# Crystals of space group P3m1 that contain bromine: calculated formation energy, volume per atom, density and maximum zone-centre phonon frequency without LO shift

This table gathers calculated values of formation energy, volume per atom, density and maximum zone-centre phonon frequency without LO shift for 13 crystals of space group P3m1 that contain bromine. The calculations used PET-OMat-S and were run in UPET 0.3.1.

```
crystal	formation energy (eV/atom)	volume per atom (Å³)	density (g/cm³)	max. phonon at Γ, no LO shift (cm⁻¹)
Co2BrN	0.157	14.21	6.19	568
CuAgBr2	-0.392	26.76	5.14	156
CuAu2Br2Cl	-0.030	21.74	8.31	162
ZnHgBiBr	-0.191	35.45	6.50	167
CoNiPBr	0.022	18.34	5.17	371
K2CuBr2Cl	-1.301	28.71	3.25	185
Li2CuBr2Cl	-1.228	19.49	3.87	345
Ni2BrN	0.198	14.43	6.08	678
Na2CuBr2Cl	-1.229	23.26	3.63	217
CuAuBr2	-0.155	26.25	6.65	184
Au2BrCl	-0.004	27.58	7.67	262
CuAg2Br2Cl	-0.386	22.00	5.97	169
LuCuBrN	-1.012	18.62	7.41	590
```

The volume per atom and the maximum zone-centre phonon frequency without LO shift broadly move in opposite directions: where the volume per atom is larger, the maximum zone-centre phonon frequency without LO shift is mostly lower. An exception appears for Au2BrCl and CuAu2Br2Cl, where Au2BrCl has the larger volume per atom (27.58 Å³ against 21.74 Å³) but a higher maximum zone-centre phonon frequency without LO shift (262 cm⁻¹ against 162 cm⁻¹). In the series Li2CuBr2Cl 345 cm⁻¹, Na2CuBr2Cl 217 cm⁻¹, K2CuBr2Cl 185 cm⁻¹, only one element changes, moving down its group, and the maximum zone-centre phonon frequency without LO shift decreases every time. For CoNiPBr and LuCuBrN, the volume per atom is almost the same (18.34 Å³ and 18.62 Å³), while the maximum zone-centre phonon frequency without LO shift differs markedly (371 cm⁻¹ and 590 cm⁻¹). At the two ends of the maximum zone-centre phonon frequency without LO shift range sit Ni2BrN, with 678 cm⁻¹, and CuAgBr2, with 156 cm⁻¹.